**Transverse speed of sound and longitudinal speed of sound for a set of crystals that contain nickel**

For 11 crystals that contain nickel, transverse speed of sound and longitudinal speed of sound were calculated with PET-OMat-S using UPET. The results are given below. The mean atomic mass is not a calculated result. It follows from the chemical formula.

```json
[
  {"crystal": "Ni4SiGeO8", "structure": "F-43m", "transverse speed of sound (km/s)": 4.015, "mean atomic mass (u)": 33.11, "longitudinal speed of sound (km/s)": 7.375},
  {"crystal": "Ti2V2NiSi3", "structure": "Pm", "transverse speed of sound (km/s)": 3.979, "mean atomic mass (u)": 42.57, "longitudinal speed of sound (km/s)": 7.252},
  {"crystal": "Al2CoNi", "structure": "P4/mmm", "transverse speed of sound (km/s)": 3.335, "mean atomic mass (u)": 42.90, "longitudinal speed of sound (km/s)": 6.472},
  {"crystal": "Li3Co4Ni2Ge3", "structure": "Imm2", "transverse speed of sound (km/s)": 3.281, "mean atomic mass (u)": 49.32, "longitudinal speed of sound (km/s)": 5.838},
  {"crystal": "CoNi2IrSi8", "structure": "C2/m", "transverse speed of sound (km/s)": 2.627, "mean atomic mass (u)": 49.43, "longitudinal speed of sound (km/s)": 6.033},
  {"crystal": "Ni2PdIrSi4", "structure": "Pm", "transverse speed of sound (km/s)": 3.096, "mean atomic mass (u)": 66.05, "longitudinal speed of sound (km/s)": 5.785},
  {"crystal": "Co2NiRu", "structure": "P3m1", "transverse speed of sound (km/s)": 3.189, "mean atomic mass (u)": 69.41, "longitudinal speed of sound (km/s)": 5.865},
  {"crystal": "Fe3NiSbAs7", "structure": "Pm", "transverse speed of sound (km/s)": 3.160, "mean atomic mass (u)": 72.70, "longitudinal speed of sound (km/s)": 5.439},
  {"crystal": "NiCuAgSn", "structure": "Pmmm", "transverse speed of sound (km/s)": 1.909, "mean atomic mass (u)": 87.20, "longitudinal speed of sound (km/s)": 4.102},
  {"crystal": "HfCoNi", "structure": "P-4m2", "transverse speed of sound (km/s)": 2.444, "mean atomic mass (u)": 98.71, "longitudinal speed of sound (km/s)": 4.695},
  {"crystal": "Ta8Ni3Pt", "structure": "P422", "transverse speed of sound (km/s)": 2.278, "mean atomic mass (u)": 151.56, "longitudinal speed of sound (km/s)": 4.539}
]
```

Ni4SiGeO8 has the highest longitudinal speed of sound, at 7.375 km/s. NiCuAgSn has the lowest, at 4.102 km/s. Crystals with a higher longitudinal speed of sound tend to have a lower mean atomic mass. CoNi2IrSi8 and Li3Co4Ni2Ge3 do not follow this tendency. CoNi2IrSi8 has the higher longitudinal speed of sound (6.033 km/s against 5.838 km/s), but its mean atomic mass is higher (49.43 u against 49.32 u). Averaged over the 4 entries that contain silicon, the longitudinal speed of sound is 6.611 km/s, compared with 5.279 km/s for the rest.